Films with (100) faces, maximum atomic spin moment and work function

The table below lists 11 films with (100) faces with their maximum atomic spin moment and work function. All values were calculated with PBEsol in VASP. The crystal structures had been relaxed with PBE before these calculations.

<table>
<tr><th>crystal</th><th>crystal structure</th><th>film</th><th>max. spin moment of an atom (μB)</th><th>work function (eV)</th></tr>
<tr><td>NiPt2Mo(100)</td><td>–</td><td>9 Å, Ni at the surface</td><td>0.0</td><td>4.952</td></tr>
<tr><td>TiTaO4(100)</td><td>I-4m2</td><td>7.9 Å</td><td>0.5</td><td>3.687</td></tr>
<tr><td>VAl3(100)</td><td>I4/mmm</td><td>3.8 Å</td><td>1.4</td><td>4.438</td></tr>
<tr><td>V2SO3(100)</td><td>–</td><td>9 Å, S at the surface</td><td>1.4</td><td>5.891</td></tr>
<tr><td>V2SeO3(100)</td><td>–</td><td>9 Å, Se at the surface</td><td>1.4</td><td>5.217</td></tr>
<tr><td>MoO2(100)</td><td>P4_2/mnm</td><td>11.7 Å</td><td>1.7</td><td>4.727</td></tr>
<tr><td>LiFeAs(100)</td><td>P4/nmm</td><td>5.7 Å</td><td>1.8</td><td>4.061</td></tr>
<tr><td>FeCoB2(100)</td><td>Pmn2_1</td><td>9.0 Å</td><td>2.1</td><td>5.106</td></tr>
<tr><td>YMnAs2(100)</td><td>P4/nmm</td><td>7.7 Å</td><td>2.7</td><td>3.905</td></tr>
<tr><td>MnO2(100)</td><td>rutile</td><td>11.1 Å</td><td>2.8</td><td>6.910</td></tr>
<tr><td>FeCoPd(100)</td><td>I4mm</td><td>7.2 Å</td><td>3.1</td><td>4.317</td></tr>
</table>

FeCoPd(100) has the largest maximum atomic spin moment of all entries (3.1 μB), while NiPt2Mo(100) has the smallest (0.0 μB). The maximum atomic spin moment does not follow the work function in any clear way in this set.